The table below lists the change in volume per atom and distance to the site's neighbours of 9 point defects in crystals that contain oxygen, as calculated with PBE in GPAW 26.7.0.

| crystal | crystal structure | defect | change in volume (%) | mean distance to neighbours (Å) |
|---|---|---|---|---|
| CsRbCl2O6 | R3m | Br-doped, cell of 30 atoms | 0.52 | 1.70 |
| SiO2 | C2 | Ge-doped, cell of 24 atoms | 1.47 | 1.77 |
| WO3 | P4/nmm | 12.5% Nb | 1.14 | 1.94 |
| SnSiO4 | I4_1/amd | 25% Ta | 1.62 | 2.14 |
| Cu2O | Pn-3m | Cl-doped, cell of 24 atoms | 7.45 | 2.23 |
| HfO2 | rutile | 25% F | 4.95 | 2.32 |
| ZrO2 | Ccce | F-doped, −3.6% biaxial strain in the (110) plane, cell of 24 atoms | 0.85 | 2.42 |
| LaYO3 | P-3m1 | Ba-doped, cell of 30 atoms | 3.23 | 2.78 |
| ZrTi2O | Cmmm | 25% W | -4.08 | 3.05 |

The largest change in volume per atom in this set belongs to Cl-doped Cu2O (7.45 %), and the smallest change in volume per atom belongs to ZrTi2O with 25% W (-4.08 %). In this table, change in volume per atom and distance to the site's neighbours show no clear relation to each other.